Ionisation energy, minimum direct gap and electron affinity across films that contain titanium

The table lists the ionisation energy, minimum direct gap and electron affinity of 8 films that contain titanium, all calculated with PBE+U in SIESTA 5.4.2. The structures we use had previously been relaxed with a different method, PBEsol.

```
crystal         crystal structure                     film  ionisation energy (eV)  minimum direct gap (eV)  electron affinity (eV)
Sr2HfTiO6(100)               I4/m                    5.6 Å                     5.0                    3.899                     1.1
ZrTiO4(100)                  C2/m                   10.1 Å                     5.6                    2.374                     3.3
Sr2ZrTiO6(100)               I4/m                    8.4 Å                     5.8                    3.209                     2.6
Ti5Se2O8(001)                   –  12 Å, Se at the surface                     6.0                    0.747                     5.3
Ti5S2O8(001)                    –   12 Å, S at the surface                     6.6                    1.239                     5.3
HfTiO4(110)                  C2/m                   10.9 Å                     7.1                    3.609                     3.5
TiGeO4(010)                  Cmmm                    9.6 Å                     7.3                    1.125                     6.2
TiO2(010)                    Pbca                    9.2 Å                     7.8                    3.071                     4.7
```

The minimum direct gap and the electron affinity mostly move in opposite directions in this table. One exception involves HfTiO4(110) and ZrTiO4(100). Although HfTiO4(110) has the larger minimum direct gap, with 3.609 eV against 2.374 eV, its electron affinity of 3.5 eV is larger than that of ZrTiO4(100), 3.3 eV. At the top of the range in minimum direct gap stands Sr2HfTiO6(100) with 3.899 eV. At the bottom stands Ti5Se2O8(001) with 0.747 eV.